Here are 6 crystals that contain tellurium, each with its minimum direct gap and Poisson's ratio as calculated using PBE+D3(BJ) in Quantum ESPRESSO 7.5.

| crystal | structure | minimum direct gap (eV) | Poisson's ratio |
|---|---|---|---|
| LaTeCl | P6_3mc | 2.361 | 0.33 |
| Bi2Te2ICl | P3m1 | 1.034 | 0.27 |
| Sb2Te2ICl | P3m1 | 0.606 | 0.26 |
| BiTeF | P6_3mc | 1.420 | 0.38 |
| HgTe | P3_221 | 0.618 | 0.28 |
| TeSe11 | C2 | 0.374 | 0.23 |

As a loose trend, the Poisson's ratio is higher in those crystals whose minimum direct gap is larger. The trend is not without exceptions. The minimum direct gap of LaTeCl is larger than that of BiTeF, 2.361 eV compared with 1.420 eV, but the Poisson's ratio of LaTeCl is lower: 0.33 against 0.38. Of all the crystals here, BiTeF has the highest Poisson's ratio, at 0.38, and TeSe11 the lowest Poisson's ratio, at 0.23.